### Density of states near the Fermi level and formation energy of crystals of space group Cmmm

The density of states near the Fermi level and formation energy shown below were not measured but calculated, with PW91 in SIESTA 5.4.2, for 12 crystals of space group Cmmm.

```
crystal  DOS within 0.2 eV of the Fermi level (states/eV per atom)  formation energy (eV/atom)
TiIrO4                                                       0.382                       −1.98
RuWO4                                                        0.496                       −1.62
IrWO4                                                        0.291                       −1.46
VPF                                                          0.668                       −1.28
NbPF                                                         0.464                       −1.22
TaPF                                                         0.426                       −1.10
V3Ga                                                         1.137                       −0.08
NbW3                                                         0.418                       −0.05
FeNi3                                                        1.039                       −0.05
Ni3Pt                                                        1.600                       −0.03
W3Mo                                                         0.507                        0.00
Ni3Pd                                                        1.672                        0.07
```

Of all the crystals listed, Ni3Pd has the highest density of states near the Fermi level (1.672 states/eV per atom) and IrWO4 the lowest (0.291 states/eV per atom). The density of states near the Fermi level and the formation energy generally go up together here: where the density of states near the Fermi level is higher, the formation energy is usually higher too. The comparison of VPF with NbW3 goes against the trend. Although VPF has the higher density of states near the Fermi level of the two, 0.668 states/eV per atom rather than 0.418 states/eV per atom, its formation energy is lower: −1.28 eV/atom against −0.05 eV/atom.